A table of lattice parameter c and elastic constant C44 for crystals of the WC type

We calculated the lattice parameter c and elastic constant C44 of 6 crystals of the WC type with LDA, using Quantum ESPRESSO, and collected the results in the table.

| crystal | c (Å) | C44 (GPa) |
|---|---|---|
| NbN | 2.84 | 244 |
| NbP | 3.30 | 204 |
| WP | 3.17 | 197 |
| NbAs | 3.44 | 190 |
| WN | 2.86 | 139 |
| NbC | 2.84 | 48 |

Knowing the elastic constant C44 of a crystal here tells you little about its lattice parameter c. The highest elastic constant C44 in the table belongs to NbN (244 GPa), the lowest to NbC (48 GPa). A series in which one element moves down its group shows the elastic constant C44 decreasing at every step: NbN 244 GPa, NbP 204 GPa, NbAs 190 GPa.